### Formation energy, density of states near the Fermi level and density of crystals of space group I-4m2

Below are formation energy, density of states near the Fermi level and density for 10 crystals of space group I-4m2. These are calculated values, obtained with r2SCAN in the unnamed plane-wave code.

| crystal | formation energy (eV/atom) | DOS within 0.2 eV of the Fermi level (states/eV per atom) | density (g/cm³) |
|---|---|---|---|
| LiIn2BiSe2 | -0.66 | 0.103 | 5.56 |
| Hf2TiNbN4 | -1.70 | 0.414 | 10.52 |
| NbWO4 | -2.32 | 0.231 | 8.39 |
| VCoB2 | -0.58 | 0.433 | 6.57 |
| In2GeTe2S2 | -0.25 | 0.282 | 5.54 |
| Zr2TiMoN4 | -1.48 | 0.552 | 7.24 |
| NbAl2Pt | -0.58 | 0.750 | 9.08 |
| ZrZnAgC2 | 0.43 | 0.406 | 5.07 |
| SrCuAuGe2 | -0.45 | 0.303 | 8.21 |
| BaMgAl3 | -0.23 | 0.344 | 3.20 |

The formation energy and the density tend to move in opposite directions in this table. An exception: SrCuAuGe2 has a higher formation energy than LiIn2BiSe2 (-0.45 eV/atom against -0.66 eV/atom), yet its density of 8.21 g/cm³ is higher than the 5.56 g/cm³ of LiIn2BiSe2.

Mean formation energy: -1.53 eV/atom for the 3 crystals that contain niobium, -0.46 eV/atom for the rest. The formation energy ranges from -2.32 eV/atom for NbWO4 to 0.43 eV/atom for ZrZnAgC2.